For 14 crystals that contain sodium, I give the bulk modulus, mean nearest-neighbour distance and Young's modulus below. These are calculated values, obtained with MACE-MPA-0 as implemented in MACE.

| crystal | bulk modulus (GPa) | mean nearest-neighbour distance (Å) | Young's modulus (GPa) |
|---|---|---|---|
| Na3CuI4 (P-43m) | 16 | 2.8337 | 9 |
| Na2LiTlTe3 (P4/mmm) | 24 | 3.0838 | 22 |
| KNa2PS4 (I-42m) | 23 | 2.4109 | 25 |
| NaGa2Cd (Heusler) | 33 | 3.0414 | 25 |
| NaLiFe2Sb2 (P4mm) | 38 | 2.7308 | 26 |
| Na2SnBi5 (I4/mmm) | 39 | 3.4849 | 34 |
| NaGa6Pd (P4/mmm) | 50 | 2.6607 | 43 |
| NaLiGeTeO6 (R3) | 51 | 1.9787 | 75 |
| NaLiNbO2 (P3m1) | 79 | 2.1577 | 84 |
| NaRu2BiO6 (R3) | 123 | 2.0764 | 113 |
| Na2LaLuO4 (I-4m2) | 93 | 2.3070 | 118 |
| NaLiNi4O6 (P-3m1) | 135 | 2.0542 | 159 |
| NaLaHf2O6 (Cmmm) | 159 | 2.1741 | 225 |
| KNaTaAsO6 (F-43m) | 171 | 2.0565 | 294 |

The highest bulk modulus in the table belongs to KNaTaAsO6, at 171 GPa, and the lowest to Na3CuI4, at 16 GPa. Where the Young's modulus is higher, the bulk modulus is usually higher too. I note an exception in KNa2PS4 and Na2LiTlTe3. The Young's modulus is 25 GPa for KNa2PS4 and 22 GPa for Na2LiTlTe3, and the bulk modulus is 23 GPa and 24 GPa, so the bulk modulus of KNa2PS4 is lower. Averaged over the 7 crystals that contain oxygen, the bulk modulus is 116 GPa, against 32 GPa for the rest.